We report here the substitution energy and distance to the site's neighbours of 15 tin-doped crystals. Each value comes from a MACE-MPA-0 calculation run in MACE.

```
crystal,crystal structure,defect,substitution energy (eV),mean distance to neighbours (Å)
HfO2,P4_2/nmc,"Sn-doped, +0.75% biaxial strain in the (001) plane, cell of 24 atoms",6.233,2.03
HfTiN2,P4/mmm,"Sn-doped, cell of 32 atoms",6.083,2.24
TaC,rock salt,"Sn-doped, cell of 32 atoms",5.641,2.27
ZrTiCN,R3m,"Sn-doped, cell of 28 atoms",5.130,2.29
AlInP2,P-4m2,"Sn-doped, cell of 32 atoms",1.369,2.56
GaAs,I-4m2,"Sn-doped, −3% biaxial strain in the (001) plane, cell of 32 atoms",1.301,2.58
Al3As2P,Imm2,"Sn-doped, cell of 30 atoms",1.130,2.59
Ge,diamond,"Sn-doped, cell of 32 atoms",0.238,2.61
GaIn3As4,P-43m,"Sn-doped, cell of 32 atoms",0.872,2.70
TiNbAl2Ru4,R-3m,"Sn-doped, cell of 32 atoms",0.930,2.71
AlInSbAs,P3m1,"Sn-doped, cell of 36 atoms",0.599,2.73
TiAs,P6_3/mmc,"Sn-doped, cell of 32 atoms",1.323,2.78
Ga3Sb2As,Pm,"Sn-doped, cell of 24 atoms",0.532,2.80
TiPt3,Cu3Au type,"Sn-doped, cell of 32 atoms",1.529,2.84
Ag,P6_3/mmc,"Sn-doped, cell of 36 atoms",-0.110,2.98
```

The substitution energy ranges from -0.110 eV for Sn-doped Ag to 6.233 eV for Sn-doped HfO2. There is a general tendency for the substitution energy to be lower in crystals whose distance to the site's neighbours is larger. Against this trend, Sn-doped TiPt3 has a larger distance to the site's neighbours than Sn-doped Ge (2.84 Å versus 2.61 Å), and still the substitution energy of Sn-doped TiPt3 is higher: 1.529 eV against 0.238 eV. If the table is split into the 6 crystals that contain arsenic and the remainder, the mean substitution energy is 0.960 eV in the first group and 3.005 eV in the second.

Defect energies here refer to neutral defects and to exchange of atoms with the pure elements.